Change in volume per atom and distance to the site's neighbours computed for a set of point defects in crystals that contain hafnium

The table lists the change in volume per atom and distance to the site's neighbours of 8 point defects in crystals that contain hafnium, calculated with SevenNet-l3i5 in SevenNet.

| crystal | crystal structure | defect | change in volume (%) | mean distance to neighbours (Å) |
|---|---|---|---|---|
| HfMoN2 | P-6m2 | Na-doped, cell of 36 atoms | -0.8 | 2.3011 |
| HfNbCN | P-6m2 | O-doped, cell of 32 atoms | -0.6 | 2.3198 |
| HfSn2 | P6_222 | 16.7% Ti | -0.7 | 3.1065 |
| ZrHfTiN3 | P3m1 | Mo-doped, +3% biaxial strain in the (0001) plane, cell of 24 atoms | 0.1 | 2.2361 |
| Sr2HfRuO6 | I4/m | 16.7% N | 0.9 | 1.9981 |
| HfC | rock salt | 25% W | -3.8 | 2.2958 |
| ZrHfN2 | P-6m2 | Pb-doped, cell of 36 atoms | 2.0 | 2.5082 |
| ZrHfC2 | R-3m | Mo-doped, cell of 28 atoms | -1.2 | 2.2829 |

No clear relation between change in volume per atom and distance to the site's neighbours was seen in this table. Of the entries, 3 contain carbon. Their mean change in volume per atom was -1.9 %, compared with 0.3 % for the others.